# Values of Poisson's ratio, Young's modulus and lattice parameter a in a set of crystals of space group P-43m that contain selenium

We calculated the Poisson's ratio, Young's modulus and lattice parameter a of 9 crystals of space group P-43m that contain selenium with PBEsol, using Quantum ESPRESSO 7.5, and list them in the following table.

```
crystal   Poisson's ratio  Young's modulus (GPa)  a (Å)
ZnBe3Se4           0.2548                  112.0   5.26
Zn3BeSe4           0.2932                   85.7   5.50
Zn4TeSe3           0.3056                   71.0   5.74
Cu3PSe4            0.3572                   64.0   5.44
ZnCd3Se4           0.3543                   48.3   5.97
Hg4SeS3            0.3794                   41.2   5.95
Cd3HgSe4           0.3711                   40.1   6.10
CdHg3Se4           0.3735                   39.2   6.13
Hg4Te3Se           0.3678                   35.2   6.43
```

Values of lattice parameter a range from 5.26 Å for ZnBe3Se4 to 6.43 Å for Hg4Te3Se. The Young's modulus is usually lower where the lattice parameter a is larger.

Exceptions exist. One is Zn3BeSe4, whose lattice parameter a of 5.50 Å is larger than the 5.44 Å of Cu3PSe4, while its Young's modulus of 85.7 GPa is higher than the 64.0 GPa of Cu3PSe4. Averaged over the 4 crystals that contain mercury, the lattice parameter a is 6.15 Å, against 5.58 Å for the rest.